Density of states near the Fermi level and Fermi velocity across crystals that contain phosphorus

The rows hold 6 crystals that contain phosphorus. Their density of states near the Fermi level and Fermi velocity are calculated values, obtained with LAK in VASP 6.6.1. r2SCAN was used for the relaxation that preceded these calculations. The mean atomic mass was not computed. It is read off the chemical formula.

```
crystal  structure  mean atomic mass (u)  DOS within 0.2 eV of the Fermi level (states/eV per atom)  mean Fermi velocity (×10⁵ m/s)
CoP        WC type                  45.0                                                        0.7                            3.81
CoP      rock salt                  45.0                                                        0.6                            5.51
MoP           Cmcm                  63.5                                                        0.6                            5.40
CoP      NiAs type                  45.0                                                        0.5                            5.34
IrPbAsP       P3m1                 126.3                                                        0.4                            6.90
In2PTe        R-3m                  97.1                                                        0.2                           11.72
```

In2PTe has the highest Fermi velocity in the table, 11.72 ×10⁵ m/s. CoP (WC type) has the lowest Fermi velocity, 3.81 ×10⁵ m/s. Crystals with a higher Fermi velocity tend to have a lower density of states near the Fermi level. CoP (rock salt) and CoP (NiAs type) go against this. CoP (rock salt) has the higher Fermi velocity (5.51 ×10⁵ m/s against 5.34 ×10⁵ m/s) but the higher density of states near the Fermi level (0.6 states/eV per atom against 0.5 states/eV per atom). Averaged over the 3 crystals that contain cobalt, the Fermi velocity is 4.89 ×10⁵ m/s. Over all other crystals it is 8.01 ×10⁵ m/s.